Crystals that contain nickel compared by elastic constant C33, elastic constant C44 and formation energy

The table lists elastic constant C33, elastic constant C44 and formation energy for 10 crystals that contain nickel. All values were calculated with PET-OMat-S in UPET.

| crystal | structure | C33 (GPa) | C44 (GPa) | formation energy (eV/atom) |
|---|---|---|---|---|
| ZrHfAl2Ni2 | P-62m | 153.11 | 94.21 | -0.65 |
| Mn3Ni3AsP2 | P-62m | 157.88 | 64.53 | -0.44 |
| Li2Mg4NiPt | R-3m | 122.71 | 27.40 | -0.38 |
| Al4NiCu3 | P4/mmm | 125.74 | 71.67 | -0.30 |
| Nb8AlNi2Si | P422 | 270.51 | 86.10 | -0.26 |
| Mn2CoNi12Pd | I4/mmm | 244.87 | 122.69 | -0.04 |
| MnFe5Co2Ni2 | P4/mmm | 179.22 | 102.31 | 0.04 |
| CoNiCu | I4mm | 228.97 | 111.47 | 0.06 |
| Co2Ni2Pd | R-3m | 334.87 | 76.13 | 0.08 |
| InNi4 | P-6m2 | 249.86 | 57.88 | 0.28 |

Elastic constant C33 and formation energy go together, as a rule. A higher elastic constant C33 mostly comes with a higher formation energy. Compare Nb8AlNi2Si with CoNiCu. The elastic constant C33 is 270.51 GPa for Nb8AlNi2Si and 228.97 GPa for CoNiCu. The formation energy is -0.26 eV/atom and 0.06 eV/atom. So Nb8AlNi2Si has the higher elastic constant C33 and yet the lower formation energy. The mean formation energy is -0.40 eV/atom for the 3 crystals that contain aluminium, and -0.06 eV/atom for the rest.